# Crystals of two elements: calculated density and volume per atom

I calculated the density and volume per atom of 17 crystals of two elements with PBEsol, using the unnamed plane-wave code, and collect the results in the table below. The mean atomic mass is given for reference and comes from the chemical formula, not from any calculation.

| crystal | structure | density (g/cm³) | volume per atom (Å³) | mean atomic mass (u) |
|---|---|---|---|---|
| GaSb | Imm2 | 5.6 | 28.53 | 96 |
| In2Sb | P6_3/mmc | 7.4 | 26.23 | 117 |
| PtTe | R-3m | 11.9 | 22.50 | 161 |
| HfSi | rock salt | 9.2 | 18.57 | 103 |
| Si3P4 | I-43d | 2.7 | 17.98 | 30 |
| TaAs2 | C2/m | 10.4 | 17.64 | 110 |
| Ta3Cu | I4/mmm | 15.4 | 16.37 | 152 |
| TiAl3 | P1 | 3.4 | 15.89 | 32 |
| AlRu | rock salt | 7.1 | 14.98 | 64 |
| HfRu3 | Pmm2 | 13.5 | 14.86 | 120 |
| WS | rock salt | 12.2 | 14.70 | 108 |
| SnO2 | R-3m | 6.4 | 13.13 | 50 |
| CoPd | R-3m | 10.8 | 12.77 | 83 |
| BeAu | P2_13 | 13.5 | 12.64 | 103 |
| NiGe | CsCl type | 8.7 | 12.56 | 66 |
| NiSi | R3 | 6.5 | 11.15 | 43 |
| CuO | rock salt | 7.3 | 9.09 | 40 |

Crystals with a higher density tend to have a higher mean atomic mass as well, although the trend is not strict. This does not hold for CoPd and In2Sb. Although CoPd has the higher density (10.8 g/cm³ against 7.4 g/cm³), its mean atomic mass (83 u) is lower than that of In2Sb (117 u).

Despite its heavier atoms, In2Sb has the lower density, because its atoms take up more room than those of CoPd (26.23 Å³ against 12.77 Å³ per atom). The comparison of CuO with GaSb runs against the tendency too: the density is higher for CuO (7.3 g/cm³) than for GaSb (5.6 g/cm³), but the mean atomic mass of CuO (40 u) is lower than the 96 u I calculate for GaSb. The lower density of GaSb compared with CuO, despite its heavier atoms, follows from its volume per atom: 28.53 Å³ for GaSb against 9.09 Å³ for CuO. The 3 crystals that contain silicon have a mean density of 6.1 g/cm³, compared with 9.5 g/cm³ for the remaining ones.